Values of volume per atom, density and band gap in crystals that contain strontium

This entry gives the calculated volume per atom, density and band gap for 11 crystals that contain strontium, obtained with MS2 in VASP.

```
crystal             volume per atom (Å³)  density (g/cm³)  band gap (eV)
SrAu5 (P6/mmm)                      20.7            14.35           0.00
SrAg5 (P6/mmm)                      21.2             8.18           0.00
SrGa2Pd2 (I4/mmm)                   20.0             7.31           0.00
Sr2HfRuO6 (P4/mmm)                  12.9             7.06           0.00
Sr2HfSnO6 (C2/m)                    13.4             7.03           4.54
BaSr2Ru3O9 (Cmmm)                   12.4             6.77           0.00
Sr2TaAlO6 (Fm-3m)                   11.8             6.75           3.83
K2SrTa2O7 (I4/mmm)                  14.4             6.14           2.25
SrAs2O6 (P-31m)                     12.6             4.87           3.94
SrTe (rock salt)                    37.5             4.76           2.05
SrCl2 (Pnnm)                        33.6             2.61           5.96
```

Crystals with a larger band gap tend to have a lower density, though not in every case. Sr2HfSnO6 runs against this trend. Its band gap is larger than that of SrTe (4.54 eV against 2.05 eV), yet its density is higher (7.03 g/cm³ against 4.76 g/cm³).